# Computed density and volume per atom for crystals that contain indium

Calculations with HSE06+D3 in VASP 6.6.1 supply the density and volume per atom of 15 crystals that contain indium, which the following table sets side by side. We take the mean atomic mass straight from each formula rather than from the calculations.

```
crystal          mean atomic mass (u)  density (g/cm³)  volume per atom (Å³)
In8SeS7 (R3m)                      76            4.614                 27.48
NbInF8 (Amm2)                      36            4.696                 12.72
InSbS (Pm)                         90            4.731                 31.43
AlIn3Se4 (Cm)                      86            4.953                 28.80
In2Sb2SeS (Pm)                     97            4.972                 32.52
In8Se7S (R3m)                      94            5.218                 29.90
InSe (P6_3/mmc)                    97            5.326                 30.21
InSe (R3m)                         97            5.344                 30.11
In2TeSe (Cm)                      109            5.414                 33.45
In2TeSe (P-3m1)                   109            5.454                 33.20
In2TeSe (P-6m2)                   109            5.465                 33.14
In2Se3 (P-3m1)                     93            5.929                 26.13
InBi3S6 (R3m)                      93            6.099                 25.43
InBiSe3 (R3m)                     112            6.815                 27.33
InBiTe3 (R3m)                     141            7.131                 32.91
```

The highest density belongs to InBiTe3 (7.131 g/cm³) and the lowest to In8SeS7 (4.614 g/cm³). Where the density is higher, the mean atomic mass tends to be higher too. With a density of 6.099 g/cm³, InBi3S6 outranks In2TeSe (Cm) at 5.414 g/cm³. Its mean atomic mass, however, comes out lower: 93 u for InBi3S6 against 109 u for In2TeSe (Cm). Why is In2TeSe (Cm) less dense than InBi3S6 when its atoms are heavier? Its volume per atom of 33.45 Å³ exceeds the 25.43 Å³ of InBi3S6, and since density is mean atomic mass divided by volume per atom, this accounts for it. In2Se3 and In2Sb2SeS break the pattern too. In2Se3 has the higher density, 5.929 g/cm³ against 4.972 g/cm³, yet its mean atomic mass of 93 u is lower than the 97 u of In2Sb2SeS. The heavier atoms of In2Sb2SeS would by themselves raise its density, but they take up more room: 32.52 Å³ per atom against 26.13 Å³ in In2Se3. Since density is mean atomic mass over volume per atom, the larger volume makes In2Sb2SeS the less dense of the two. Split the table in two: 3 crystals contain bismuth and average a density of 6.682 g/cm³, and the remaining ones average 5.176 g/cm³. The density barely separates NbInF8 (4.696 g/cm³) from InSbS (4.731 g/cm³). The mean atomic mass does, with 36 u against 90 u.